## Table of density of states near the Fermi level, mean nearest-neighbour distance and work function for films with (11-20) faces

Table lists 12 films with (11-20) faces with density of states near the Fermi level, mean nearest-neighbour distance and work function, calculated with LDA in VASP 6.6.1.

| crystal | crystal structure | film | DOS within 0.2 eV of the Fermi level (states/eV per atom) | mean nearest-neighbour distance (Å) | work function (eV) |
|---|---|---|---|---|---|
| LuCoTeSe(11-20) | P3m1 | 3.7 Å | 1.1 | 2.4509 | 4.6 |
| Al3CoAu(11-20) | P3m1 | 4.1 Å | 0.7 | 2.4317 | 4.8 |
| CoAg(11-20) | WC type | 9.2 Å | 1.2 | 2.4172 | 4.7 |
| MoP(11-20) | WC type | 8.0 Å | 0.9 | 2.3906 | 4.8 |
| AgAuSeS(11-20) | R3m | 8.0 Å | 0.5 | 2.3766 | 6.0 |
| CrCuSe2(11-20) | R3m | 5.5 Å | 0.5 | 2.3404 | 5.1 |
| CoNiSi4(11-20) | R-3m | 3.7 Å | 0.5 | 2.2635 | 4.9 |
| TaNb2N3(11-20) | – | 9 Å, Ta at the surface | 0.6 | 2.1276 | 4.7 |
| TaN(11-20) | – | 7 Å, Ta at the surface | 0.5 | 2.1214 | 4.7 |
| MoN(11-20) | P6_3/mmc | 7.1 Å | 0.6 | 2.0781 | 4.5 |
| NbAlN2(11-20) | P-3m1 | 7.2 Å | 0.3 | 1.9861 | 4.0 |
| MgTiB4(11-20) | P6/mmm | 6.0 Å | 0.4 | 1.8914 | 4.7 |

Where the density of states near the Fermi level is higher, the mean nearest-neighbour distance is mostly larger too. Counterexample: density of states near the Fermi level of TaNb2N3(11-20) is higher than that of AgAuSeS(11-20) (0.6 states/eV per atom, 0.5 states/eV per atom), yet the mean nearest-neighbour distance of TaNb2N3(11-20) is smaller (2.1276 Å, 2.3766 Å). MoN(11-20) against CrCuSe2(11-20) is a further case. The density of states near the Fermi level of MoN(11-20) is higher (0.6 states/eV per atom against 0.5 states/eV per atom), while its mean nearest-neighbour distance, at 2.0781 Å, is smaller than the 2.3404 Å found for CrCuSe2(11-20). Range of mean nearest-neighbour distance: from 1.8914 Å for MgTiB4(11-20) to 2.4509 Å for LuCoTeSe(11-20).